**Worked example: gap between filled and empty levels and maximum atomic spin moment of point defects in crystals that contain tellurium**

We start from a table of 9 point defects in crystals that contain tellurium. For each one it gives the gap between filled and empty levels and maximum atomic spin moment, as calculated with HSE06+D3(BJ) in VASP. The structures were not relaxed with the same method: that step was done earlier with PBEsol.

| crystal | crystal structure | defect | gap between filled and empty levels (eV) | max. spin moment of an atom (μB) |
|---|---|---|---|---|
| AlCuTe2 | P3m1 | 5.56% Cl | 0.5 | 0.06 |
| InTe | – | In vacancy, sheet, cell of 35 atoms | 0.1 | 0.08 |
| LaMg2Te3F | P-6m2 | F vacancy, +1.6% biaxial strain in the (0001) plane, cell of 27 atoms | 0.4 | 0.11 |
| MgCdTe2 | R3m | Ga-doped, +0.75% biaxial strain in the (0001) plane, cell of 28 atoms | 0.0 | 0.16 |
| ZnCdTe2 | P-4m2 | Cd vacancy, cell of 31 atoms | 0.0 | 0.18 |
| MgZnTe2 | P-4m2 | 6.25% Sb | 0.7 | 0.28 |
| Mg4TeSe3 | P-43m | Sb-doped, cell of 32 atoms | 0.6 | 0.30 |
| K4SnTe4 | P-43m | Sn vacancy, cell of 35 atoms | 0.7 | 0.44 |
| Ba2GeTe2Se2 | P2_1/m | Bi-doped, cell of 28 atoms | 0.8 | 0.46 |

If we order the crystals by gap between filled and empty levels, the maximum atomic spin moment mostly increases along the list as well. Check AlCuTe2 with 5.56% Cl and the Cd vacancy in ZnCdTe2 for yourself. AlCuTe2 with 5.56% Cl has the larger gap between filled and empty levels (0.5 eV, against 0.0 eV for the Cd vacancy in ZnCdTe2), yet its maximum atomic spin moment (0.06 μB) is smaller than that of the Cd vacancy in ZnCdTe2 (0.18 μB).